Table of change in volume per atom, substitution energy and distance to the site's neighbours for bromine-doped crystals

The table below lists the change in volume per atom, substitution energy and distance to the site's neighbours of 9 bromine-doped crystals. All values were calculated with SevenNet-l3i5 in SevenNet.

\begin{tabular}{lrrrrr}
\hline
crystal & crystal structure & defect & change in volume (\%) & substitution energy (eV) & mean distance to neighbours (Å) \\
\hline
PtBiTe & P2\_13 & Br-doped, cell of 24 atoms & -0.5 & 0.5 & 2.8941 \\
Ga2Ag2TeS3 & C2 & Br-doped, cell of 32 atoms & 2.1 & 0.2 & 2.8493 \\
TaInS2 & P-6m2 & Br-doped, cell of 36 atoms & 0.9 & 0.8 & 2.6219 \\
Ba2AgIO6 & Fm-3m & Br-doped, cell of 40 atoms & -1.8 & 3.6 & 1.8906 \\
Na3Ag2Cl5 & R-3m & Br-doped, cell of 30 atoms & 1.2 & 0.4 & 2.9393 \\
CuBS2 & I-42d & Br-doped, cell of 32 atoms & 2.6 & 1.0 & 2.2753 \\
Ge4Te3Se & Pm & Br-doped, cell of 32 atoms & 0.7 & 0.1 & 2.8717 \\
Ag2HgGeTe3S & Cm & Br-doped, cell of 32 atoms & 3.2 & -0.3 & 2.9779 \\
CdO & rock salt & Br-doped, cell of 32 atoms & 4.4 & 2.8 & 2.6463 \\
\hline
\end{tabular}

Knowing the change in volume per atom of a crystal here tells one little about its distance to the site's neighbours. Among these crystals the change in volume per atom is largest for Br-doped CdO and smallest for Br-doped Ba2AgIO6, with values of 4.4 % and -1.8 %. The defects are treated as neutral, and the pure elements serve as the source and sink of the exchanged atoms.